### Calculated minimum direct gap, mean nearest-neighbour distance and surface energy for films with (001) faces

Each of the 11 films with (001) faces in the table was calculated with PBE in the unnamed plane-wave code, and the table gives the resulting minimum direct gap, mean nearest-neighbour distance and surface energy.

\begin{tabular}{lrrrrr}
\hline
crystal & crystal structure & film & minimum direct gap (eV) & mean nearest-neighbour distance (Å) & surface energy (J/m²) \\
\hline
CO2(001) & P4\_12\_12 & 7.1 Å & 5.6 & 1.3240 & -0.73 \\
PbSeO3(001) & P2\_1/m & 19.2 Å & 3.1 & 1.8841 & 0.11 \\
KSbSe2(001) & P2/c & 12.5 Å & 1.2 & 2.7563 & 0.11 \\
MoPbO4(001) & I4\_1/a & 6.2 Å & 3.3 & 1.8993 & 0.18 \\
PbSe(001) & rock salt & 15.6 Å & 0.8 & 2.9772 & 0.19 \\
SnF2(001) & P4\_12\_12 & 15.0 Å & 3.4 & 2.1292 & 0.23 \\
RbBiO2(001) & C2/c & 10.1 Å & 2.2 & 2.2754 & 0.25 \\
CdAs(001) & Pbca & 4.1 Å & 1.2 & 2.5621 & 0.34 \\
TiO2(001) & I4\_1/amd & 9.7 Å & 1.8 & 1.9441 & 1.04 \\
TaInO4(001) & P2/c & 5.2 Å & 2.6 & 1.9161 & 1.10 \\
HfO2(001) & rutile & 19.4 Å & 3.7 & 2.0296 & 1.73 \\
\hline
\end{tabular}

In most pairs of crystals, the one with the larger minimum direct gap has the smaller mean nearest-neighbour distance. A departure from this pattern is seen for SnF2(001) and TaInO4(001). Their minimum direct gaps are 3.4 eV and 2.6 eV, so SnF2(001) has the larger minimum direct gap, but the mean nearest-neighbour distances are 2.1292 Å and 1.9161 Å, so the mean nearest-neighbour distance of SnF2(001) is larger. Among these crystals, PbSe(001) has the largest mean nearest-neighbour distance, 2.9772 Å, and CO2(001) has the smallest, 1.3240 Å.